The following table gives calculated values of the minimum direct gap, ionisation energy, mean nearest-neighbour distance and surface energy for 12 films that contain nitrogen. All calculations were carried out with PBEsol in Quantum ESPRESSO.

\begin{tabular}{lrrrrrr}
\hline
crystal & crystal structure & film & minimum direct gap (eV) & ionisation energy (eV) & mean nearest-neighbour distance (Å) & surface energy (J/m²) \\
\hline
AlB2N3(100) & I-4m2 & 6.8 Å & 1.382 & 5.390 & 1.5897 & 2.3 \\
GaAlN2(11-20) & P3m1 & 9.4 Å & 2.323 & 5.872 & 1.8657 & 2.1 \\
Al3InN4(010) & Cm & 4.8 Å & 1.170 & 5.305 & 1.8643 & 2.1 \\
ZnSiN2(100) & Pna2\_1 & 7.9 Å & 2.091 & 5.654 & 1.7464 & 2.0 \\
MgSiN2(11-20) & R-3m & 5.7 Å & 2.194 & 4.684 & 1.8402 & 2.0 \\
GaN(110) & zinc blende & 20.7 Å & 1.554 & 5.816 & 1.9286 & 1.9 \\
Hf2AgN3(11-20) & R-3m & 6.5 Å & 1.693 & 4.427 & 2.0232 & 1.8 \\
YSc2N3(010) & Immm & 4.6 Å & 0.418 & 3.128 & 2.1507 & 1.1 \\
Sc2AlGaN4(110) & P4/mmm & 6.5 Å & 0.299 & 3.843 & 2.0669 & 1.1 \\
Y2Sc3N5(010) & Immm & 4.6 Å & 0.451 & 3.108 & 2.1554 & 1.1 \\
BaHfN2(11-20) & R3m & 9.1 Å & 0.475 & 2.930 & 2.1279 & 0.8 \\
Li3N(10-10) & P6/mmm & 12.5 Å & 1.151 & 2.830 & 2.0027 & 0.6 \\
\hline
\end{tabular}

The surface energy ranged from 0.6 J/m² for Li3N(10-10) to 2.3 J/m² for AlB2N3(100). The surface energy and the ionisation energy went largely together: a higher surface energy usually came with a higher ionisation energy. An exception was found in Al3InN4(010) and GaN(110). Although the surface energy was higher for Al3InN4(010) (2.1 J/m²) than for GaN(110) (1.9 J/m²), the ionisation energy of Al3InN4(010) was lower: 5.305 eV against 5.816 eV. The mean surface energy was 1.1 J/m² for the 3 crystals that contain scandium and 1.7 J/m² for the others.